### Crystals that contain titanium: density of states near the Fermi level and mean nearest-neighbour distance

Using GPAW and PBE, the density of states near the Fermi level and mean nearest-neighbour distance were calculated for 17 crystals that contain titanium. The results are tabulated below.

| crystal | structure | DOS within 0.2 eV of the Fermi level (states/eV per atom) | mean nearest-neighbour distance (Å) |
|---|---|---|---|
| TiTaAlC | R3m | 0.329 | 2.33 |
| ZrHfTiN3 | P3m1 | 0.354 | 2.21 |
| LaTiSO2 | P4/mmm | 0.393 | 2.25 |
| HfTi2N3 | Immm | 0.424 | 2.15 |
| Ti4NbN5 | C2/m | 0.433 | 2.12 |
| Y2MgTiS6 | P-6m2 | 0.470 | 2.51 |
| Ti3Ge2SnC2 | P3m1 | 0.500 | 2.23 |
| ZrTiN | Pmn2_1 | 0.510 | 2.15 |
| Ti2VMoSi4 | Pmm2 | 0.599 | 2.60 |
| Zr3Ti3In2C2 | P-4m2 | 0.659 | 2.37 |
| Ti2CN | Imm2 | 0.661 | 2.16 |
| TiSnAs2Se2 | Imm2 | 0.692 | 2.61 |
| TiMoGe | P3m1 | 0.719 | 2.63 |
| TiMoSi2 | Pmc2_1 | 0.770 | 2.50 |
| TiSb | rock salt | 1.079 | 2.80 |
| TiSb | zinc blende | 1.536 | 2.71 |
| Ti5Nb | Pmmm | 1.743 | 2.88 |

Of all entries, Ti5Nb shows the largest mean nearest-neighbour distance (2.88 Å). At the other end stands Ti4NbN5, with 2.12 Å. The mean nearest-neighbour distances and densities of states near the Fermi level broadly follow each other: where the mean nearest-neighbour distance is larger, the density of states near the Fermi level is mostly higher too. A case that does not fit is the comparison of TiTaAlC (mean nearest-neighbour distance 2.33 Å, density of states near the Fermi level 0.329 states/eV per atom) with ZrTiN (mean nearest-neighbour distance 2.15 Å, density of states near the Fermi level 0.510 states/eV per atom), where the larger mean nearest-neighbour distance is accompanied by a lower density of states near the Fermi level. A second departure is seen for Y2MgTiS6 relative to Ti2CN: the mean nearest-neighbour distance of Y2MgTiS6 is larger, 2.51 Å versus 2.16 Å, whereas its density of states near the Fermi level is lower, 0.470 states/eV per atom versus 0.661 states/eV per atom.